Computed elastic constant C12, transverse speed of sound, elastic constant C44 and elastic constant C11 for crystals of four elements

Listed below are the elastic constant C12, transverse speed of sound, elastic constant C44 and elastic constant C11 of 9 crystals of four elements, as calculated with SevenNet-l3i5 using SevenNet 0.13.0.

| crystal | structure | C12 (GPa) | transverse speed of sound (km/s) | C44 (GPa) | C11 (GPa) |
|---|---|---|---|---|---|
| La2HgSnO6 | R-3 | 113.28 | 1.53 | 13.71 | 161 |
| Cd4TeSeS2 | P3m1 | 38.22 | 1.63 | 12.01 | 63 |
| TiCoAuMo | P4mm | 158.08 | 1.79 | 64.46 | 198 |
| Al3AgAs2Se2 | P-4m2 | 30.19 | 1.90 | 10.94 | 92 |
| ZnIn4CdO8 | F-43m | 112.27 | 2.76 | 60.37 | 187 |
| CrFeCo6Si8 | R3 | 138.95 | 3.42 | 69.68 | 293 |
| CsAlSiO4 | P6_3 | 33.34 | 3.49 | 43.30 | 111 |
| Hf3Ta3Al6C10 | P-3m1 | 161.08 | 3.59 | 116.40 | 375 |
| BaSrZr2O6 | Fm-3m | 75.69 | 3.98 | 73.69 | 302 |

In general, a higher elastic constant C44 is accompanied by a higher transverse speed of sound. An exception to this trend is La2HgSnO6: its elastic constant C44 is higher than that of Al3AgAs2Se2 (13.71 GPa vs 10.94 GPa), yet its transverse speed of sound is lower (1.53 km/s vs 1.90 km/s). The transverse speed of sound ranges from 1.53 km/s for La2HgSnO6 to 3.98 km/s for BaSrZr2O6.